Crystals of space group Pmn2_1: formation energy and volume per atom

The table below lists the formation energy and volume per atom of 13 crystals of space group Pmn2_1, all calculated with PBEsol in VASP 6.6.1.

| crystal | formation energy (eV/atom) | volume per atom (Å³) |
|---|---|---|
| FeNiB2 | -0.4140 | 7.689 |
| Mn2CoNiP2 | -0.6781 | 10.877 |
| Zn3MoN4 | -0.3008 | 11.999 |
| Nb2MnCrP2 | -0.8786 | 13.028 |
| NiPdGe | -0.4047 | 13.229 |
| TaIr2MoSi2 | -0.7107 | 14.302 |
| GaFe2Sb | -0.0075 | 14.697 |
| Pt4Si3Ge | -0.6707 | 15.222 |
| TaNb2VAs2P2 | -0.8327 | 15.703 |
| InPd2As | -0.4600 | 17.412 |
| OsSnS | -0.2326 | 17.885 |
| Ag3AsS4 | -0.0859 | 21.742 |
| Pb2SeS | -0.5358 | 27.113 |

If you compare the volume per atom column with the formation energy column, there is no clear pattern between them in this set. Nb2MnCrP2 and NiPdGe have nearly the same volume per atom (13.028 Å³ and 13.229 Å³), but their formation energy differs clearly: -0.8786 eV/atom against -0.4047 eV/atom.